Calculated ionisation energy, electron affinity and band gap of single layers that contain chlorine

Below are 7 single layers that contain chlorine with their ionisation energy, electron affinity and band gap, each calculated with HSE06 using Quantum ESPRESSO 7.5. Before these calculations, a relaxation with PBE fixed the crystal structures.

```
crystal,ionisation energy (eV),electron affinity (eV),band gap (eV)
MgHgCl4,8.539,4.83,3.71
CoCl2,8.146,4.46,3.69
MgCdCl4,8.875,3.49,5.38
MgZnCl4,8.936,3.05,5.89
ZnCl2,8.858,3.04,5.82
CaMgCl4,9.169,2.29,6.88
Mg2Br3Cl,8.181,2.23,5.95
```

As a rule, the electron affinity is smaller where the band gap is larger, with some exceptions. Against the trend, the electron affinity of MgHgCl4 is larger than that of CoCl2, 4.83 eV against 4.46 eV, although its band gap is larger, 3.71 eV against 3.69 eV. No crystal here exceeds CaMgCl4 in band gap (6.88 eV), and none falls below CoCl2 (3.69 eV).